This table holds calculated values of the elastic constant C44 and band gap for 15 crystals that contain arsenic. All calculations used PBEsol and were run in Quantum ESPRESSO.

```
crystal,structure,C44 (GPa),band gap (eV)
In3As2P,I-4m2,37.10,0.0
AlGa3Sb2As2,P-4m2,43.02,0.3
LiHgAs3O6,R3,7.87,2.0
Al2GaSb2As,I-4m2,41.47,0.4
NaAsF6,Fm-3m,3.66,4.9
Al5As4P,R3m,35.99,1.3
Sr3BiAs,Pm-3m,13.10,0.0
Ca3AsCl3,Pm-3m,20.03,1.7
NbAs,WC type,182.76,0.0
KSr2AsCl2,P-6m2,9.61,0.6
NaZnAs,P4/nmm,21.35,0.4
Al2GaAsN2,I-4m2,78.87,0.0
GaAsO3,R3m,8.24,2.6
InAsO4,I4_1/a,36.95,1.5
KHgAs3O6,R3,6.71,1.4
```

At the top of the range in elastic constant C44 sits NbAs with 182.76 GPa, and at the bottom NaAsF6 with 3.66 GPa. As a rule, the band gap tends to be smaller where the elastic constant C44 is higher. An example that does not fit is Al2GaSb2As, whose elastic constant C44 (41.47 GPa) is higher than that of Sr3BiAs (13.10 GPa), although its band gap (0.4 eV) is larger than that of Sr3BiAs (0.0 eV). The tendency also fails for InAsO4 and KSr2AsCl2. Although the elastic constant C44 of InAsO4 (36.95 GPa) is higher than that of KSr2AsCl2 (9.61 GPa), the band gap of InAsO4 (1.5 eV) is larger than that of KSr2AsCl2 (0.6 eV).